Here we collect the Fermi velocity and density of states near the Fermi level of 8 crystals that contain niobium. The values come from calculations with AM05, run in VASP 6.6.1. A separate relaxation with PBE gave the crystal structures used here. The mean atomic mass is not a calculated result. It follows from the formula.

```
crystal  structure  mean Fermi velocity (×10⁵ m/s)  mean atomic mass (u)  DOS within 0.2 eV of the Fermi level (states/eV per atom)
NbMo          Cmmm                            7.41                 94.43                                                       0.65
NbAlRu2     P4/mmm                            4.31                 80.51                                                       0.30
TaNbCN        P3m1                            3.66                 74.97                                                       0.53
NbRuN2      P4/mmm                            3.92                 55.50                                                       0.56
NbMoCN        P3m1                            3.47                 53.72                                                       0.19
NbC      NiAs type                            4.13                 52.46                                                       0.49
NbVCN         P3m1                            2.72                 42.47                                                       0.68
TiNbCN        P3m1                            2.41                 41.70                                                       0.76
```

The Fermi velocity ranges from 2.41 ×10⁵ m/s for TiNbCN to 7.41 ×10⁵ m/s for NbMo. The Fermi velocity tends to follow the mean atomic mass. When the mean atomic mass is higher, the Fermi velocity is mostly higher. TaNbCN and NbC break the pattern. The mean atomic mass is 74.97 u for TaNbCN and 52.46 u for NbC. The Fermi velocity is 3.66 ×10⁵ m/s for TaNbCN and 4.13 ×10⁵ m/s for NbC, so that of TaNbCN is lower. The mean Fermi velocity is 3.24 ×10⁵ m/s for the 5 crystals that contain nitrogen. It is 5.28 ×10⁵ m/s for the remaining ones.